### Table: effective electron mass and band gap of crystals that contain aluminium

The table lists effective electron mass and band gap for 14 crystals that contain aluminium. All values were calculated with PBE+D3(BJ) in GPAW 26.7.0.

| crystal | electron mass (mₑ) | band gap (eV) |
|---|---|---|
| AlB7N8 (Amm2) | 0.6 | 2.2 |
| Al6Ga2Te2Se3S3 (P3m1) | 0.6 | 0.8 |
| Al4SeS3 (P-6m2) | 0.5 | 1.3 |
| Al3Ga5Te2Se3S3 (P3m1) | 0.5 | 0.7 |
| AlGa3SeS3 (P3m1) | 0.5 | 1.4 |
| Al2Cu2Bi2S3Cl8 (P6_3/m) | 0.5 | 1.2 |
| Al4Te2SeS (Pm) | 0.5 | 1.0 |
| AlAgCl4 (C2/m) | 0.4 | 2.9 |
| AlCuBr2Cl2 (Cm) | 0.4 | 1.5 |
| AlB2Sb2As (P3m1) | 0.3 | 0.6 |
| Al3AsP2 (P3m1) | 0.3 | 1.3 |
| Al4SbAsP2 (Pmm2) | 0.3 | 0.5 |
| AlInO3 (R32) | 0.3 | 2.5 |
| AlGaIn2Se2S2 (Pm) | 0.2 | 1.0 |

Is band gap related to effective electron mass in this table? Not in any clear way. 3 crystals here contain arsenic. Their mean band gap is 0.8 eV. For the others, it is 1.5 eV.

Keep in mind that PBE+D3(BJ) usually gives band gaps smaller than the measured values.